For 14 crystals that contain nickel, we calculated the Fermi velocity, mean nearest-neighbour distance and density of states near the Fermi level with PBEsol, using GPAW. The results are collected in the table below. Unlike the calculated values, the mean atomic mass comes from the formula rather than from the calculations.

```
crystal  structure  mean Fermi velocity (×10⁵ m/s)  mean nearest-neighbour distance (Å)  DOS within 0.2 eV of the Fermi level (states/eV per atom)  mean atomic mass (u)
Co2NiRh     P4/mmm                             2.7                               2.4842                                                       1.37                  69.9
NiIr2         Immm                             3.7                               2.5982                                                       1.10                 147.7
NiIrRu2      P-6m2                             4.0                               2.5706                                                       1.05                 113.3
FeNi2Pt       Pmm2                             2.7                               2.5209                                                       0.96                  92.1
GaNi3        Fm-3m                             3.0                               2.4322                                                       0.79                  61.5
NiWMo2        Cmm2                             4.6                               2.5601                                                       0.78                 108.6
ZrNi          Cmcm                             3.1                               2.6171                                                       0.69                  75.0
LiNi2Sn    Heusler                             5.4                               2.5642                                                       0.60                  60.8
ZnNiSe2       R-3m                             5.3                               2.4981                                                       0.58                  70.5
Ni2HgGe    Heusler                             5.3                               2.6166                                                       0.56                  97.7
NiSn     CsCl type                             6.0                               2.7287                                                       0.55                  88.7
NiAg2Sn      F-43m                             8.0                               2.7568                                                       0.42                  98.3
InNi2Ge    Heusler                             6.1                               2.6123                                                       0.39                  76.2
InNi2Sn    Heusler                             8.3                               2.6964                                                       0.32                  87.7
```

Crystals with a higher Fermi velocity tend to have a larger mean nearest-neighbour distance as well, though not necessarily without exceptions. Compare LiNi2Sn and ZrNi. LiNi2Sn has the higher Fermi velocity, 5.4 ×10⁵ m/s against 3.1 ×10⁵ m/s, yet the mean nearest-neighbour distance of LiNi2Sn, at 2.5642 Å, is smaller than the 2.6171 Å of ZrNi. ZnNiSe2 and NiIr2 form a further exception. At 5.3 ×10⁵ m/s, ZnNiSe2 has a higher Fermi velocity than NiIr2, which reaches 3.7 ×10⁵ m/s. Its mean nearest-neighbour distance, however, is smaller than that of NiIr2, with 2.4981 Å against 2.5982 Å. NiAg2Sn has the largest mean nearest-neighbour distance in the table, at 2.7568 Å, and GaNi3 has the smallest mean nearest-neighbour distance, at 2.4322 Å.